Values: minimum direct gaps of 10 crystals of three elements, obtained from rSCAN calculations run in VASP. Before these calculations, the structures were relaxed using PBE. Mean atomic mass comes from the formula, not from the calculations.

```
crystal           minimum direct gap (eV)  mean atomic mass (u)
WMoO6 (Pmma)                        0.391                 46.97
Sb2Te2Se (Pm)                       0.437                115.54
BaAg2Se2 (P-3m1)                    0.961                102.20
CdSnO3 (C2/m)                       1.008                 55.82
Ga2AsP (R3m)                        1.135                 61.34
In2Ge2O7 (C2/m)                     2.336                 44.26
AlCuO2 (R-3m)                       2.936                 30.63
ScAlO3 (P3m1)                       3.934                 23.99
Y3ScO6 (R3)                         5.188                 40.77
YClO (P4/nmm)                       5.639                 46.79
```

Broadly, minimum direct gap and mean atomic mass run opposite, so a larger minimum direct gap usually means a lower mean atomic mass. YClO goes against this: its minimum direct gap is larger than that of AlCuO2 (5.639 eV against 2.936 eV), yet its mean atomic mass is higher (46.79 u against 30.63 u). BaAg2Se2 and WMoO6 form one more exception, as BaAg2Se2 has the larger minimum direct gap of the two (0.961 eV and 0.391 eV) but a higher mean atomic mass (102.20 u and 46.97 u). Of all entries, YClO has the largest minimum direct gap, at 5.639 eV, while WMoO6 has the smallest, at 0.391 eV. Mean minimum direct gap: 3.062 eV for the 7 crystals that contain oxygen, 0.844 eV for the rest.